# Computed defect formation energy and maximum gap near the Fermi level of point defects in crystals that contain tellurium

We calculated defect formation energy and maximum gap near the Fermi level for 9 point defects in crystals that contain tellurium. The method was rev-vdW-DF2, and the program was CP2K 2026.2.

```
crystal     crystal structure                                              defect  defect formation energy (eV)  max. gap near the Fermi level (eV)
Mo2Te3Se                 P3m1   Mo-on-Te antisite (site 3 of 3), cell of 24 atoms                           3.7                                0.26
SnSb2Te4                 R-3m          Te vacancy (3-fold site), cell of 27 atoms                           1.7                                0.27
W2TeSe3                  P3m1          Se vacancy (site 1 of 3), cell of 23 atoms                           3.3                                0.31
Ge2TeS                    R3m                         S vacancy, cell of 27 atoms                           2.5                                0.45
SnPbTeSe                  R3m                        Sn vacancy, cell of 27 atoms                           1.7                                0.48
WMoTe2Se2                P3m1  Se-on-Te antisite (next to 3 Mo), cell of 24 atoms                          −0.9                                0.56
WMo3Te6Se2               Pmm2                    H interstitial, cell of 25 atoms                           0.5                                0.62
ScGe2SbTe5               P3m1                 Sc-on-Sb antisite, cell of 36 atoms                          −2.6                                0.63
Ge2PbTe2Se               P3m1   Se-on-Te antisite (6-fold site), cell of 24 atoms                          −0.2                                0.69
```

As a tendency, a larger maximum gap near the Fermi level goes with a lower defect formation energy. The tendency does not hold for the S vacancy in Ge2TeS and the Te vacancy in SnSb2Te4. The S vacancy in Ge2TeS has a larger maximum gap near the Fermi level (0.45 eV vs. 0.27 eV). Its defect formation energy is nonetheless higher (2.5 eV vs. 1.7 eV).

The Se-on-Te antisite in Ge2PbTe2Se has the largest maximum gap near the Fermi level in the table, at 0.69 eV. The Mo-on-Te antisite in Mo2Te3Se has the smallest, at 0.26 eV. The maximum gap near the Fermi level hardly separates the H interstitial in WMo3Te6Se2 (0.62 eV) from the Sc-on-Sb antisite in ScGe2SbTe5 (0.63 eV). The defect formation energy does, at 0.5 eV and −2.6 eV.